**Calculated density, formation energy, lattice parameter a and density of states near the Fermi level for crystals of space group Pmmm that contain carbon**

For 11 crystals of space group Pmmm that contain carbon the density, formation energy, lattice parameter a and density of states near the Fermi level were computed with r2SCAN, using VASP, and the results are listed below.

| crystal | density (g/cm³) | formation energy (eV/atom) | a (Å) | DOS within 0.2 eV of the Fermi level (states/eV per atom) |
|---|---|---|---|---|
| ZrHf3C3O | 11.4 | −1.62 | 3.2724 | 0.2 |
| HfTi3C2N2 | 7.4 | −1.54 | 3.0993 | 0.3 |
| ZrHf3C3N | 11.4 | −1.42 | 3.2727 | 0.2 |
| ZrHf3AsC3 | 10.6 | −0.95 | 3.3761 | 0.2 |
| ZrTa3C4 | 12.3 | −0.83 | 3.1951 | 0.3 |
| ZrNb3C4 | 7.4 | −0.80 | 3.2040 | 0.3 |
| Ta3VC4 | 12.4 | −0.66 | 3.1190 | 0.4 |
| Ta3WC4 | 14.7 | −0.48 | 3.1371 | 0.3 |
| HfTi3C4 | 6.8 | −0.19 | 3.1825 | 0.3 |
| Mg2Co3Ni3C2 | 6.7 | −0.06 | 3.7094 | 0.5 |
| TiVC2 | 5.1 | −0.02 | 2.8625 | 0.5 |

Crystals with a higher density of states near the Fermi level tend to have a higher formation energy as well, though this is a tendency rather than a strict rule. HfTi3C2N2 and ZrHf3AsC3 are a case where the trend breaks. Although HfTi3C2N2 has the higher density of states near the Fermi level, at 0.3 states/eV per atom versus 0.2 states/eV per atom, its formation energy is lower, at −1.54 eV/atom versus −0.95 eV/atom. The highest formation energy in the table belongs to TiVC2 (−0.02 eV/atom), and the lowest to ZrHf3C3O (−1.62 eV/atom).